Calculations with PBEsol in VASP were carried out for 12 crystals of space group Pm-3m, and the resulting elastic constant C12, mean nearest-neighbour distance and elastic constant C11 are collected below. Mean atomic masses are given for reference and were obtained from the formulae, not from the calculations.

```
crystal,mean atomic mass (u),C12 (GPa),mean nearest-neighbour distance (Å),C11 (GPa)
Fe3SnC,60,132,2.050,520.47
InFe3C,59,132,2.065,428.46
Mg3AsH3,22,19,2.450,109.48
Al8Pt3Ru5,82,142,2.559,376.56
K3SF,34,9,2.706,62.89
K3SeF,43,10,2.747,56.27
MgSn3S4,64,19,2.819,152.19
K3TeF,53,11,2.827,46.13
Ca3AsCl3,43,13,2.846,97.99
Ba3GeO,100,22,2.871,83.86
Ag3SbTe4,119,26,2.936,154.00
Li3SbTe4,82,7,2.942,109.35
```

- A higher elastic constant C11 mostly goes with a higher elastic constant C12.
- The tendency does not hold for Li3SbTe4 compared with K3TeF. With elastic constant C11 values of 109.35 GPa and 46.13 GPa, their elastic constants C12 are 7 GPa and 11 GPa, so the elastic constant C12 of Li3SbTe4 is lower.
- A steady increase of the elastic constant C12 is seen when one element is replaced by the next in its group: K3SF 9 GPa, K3SeF 10 GPa, K3TeF 11 GPa.
- At the ends of the range of the elastic constant C12 stand Al8Pt3Ru5 (142 GPa) and Li3SbTe4 (7 GPa).